Calculated formation energy and density of states near the Fermi level of crystals that contain selenium

Calculations with r2SCAN+D4 in VASP 6.6.1 yield the formation energy and density of states near the Fermi level of the 8 crystals that contain selenium in the table.

| crystal | structure | formation energy (eV/atom) | DOS within 0.2 eV of the Fermi level (states/eV per atom) |
|---|---|---|---|
| CsSeN | Amm2 | 0.163 | 0.86 |
| TlAuSe2 | I-4m2 | -0.012 | 0.72 |
| TlAgSe2 | I-4m2 | -0.028 | 0.60 |
| InSe | zinc blende | -0.326 | 0.59 |
| LuSe | rock salt | -1.841 | 0.45 |
| Bi3Se4 | R-3m | -0.349 | 0.37 |
| NaTlSe2 | I-4m2 | -0.337 | 0.36 |
| InSe | NiAs type | -0.521 | 0.31 |

At the extremes of formation energy stand CsSeN with 0.163 eV/atom and LuSe with -1.841 eV/atom. On the whole, the density of states near the Fermi level rises with the formation energy, though not in every case. The tendency does not hold for NaTlSe2 and LuSe: the formation energy of NaTlSe2 is higher (-0.337 eV/atom against -1.841 eV/atom), but its density of states near the Fermi level, 0.36 states/eV per atom, is lower than that of LuSe, 0.45 states/eV per atom.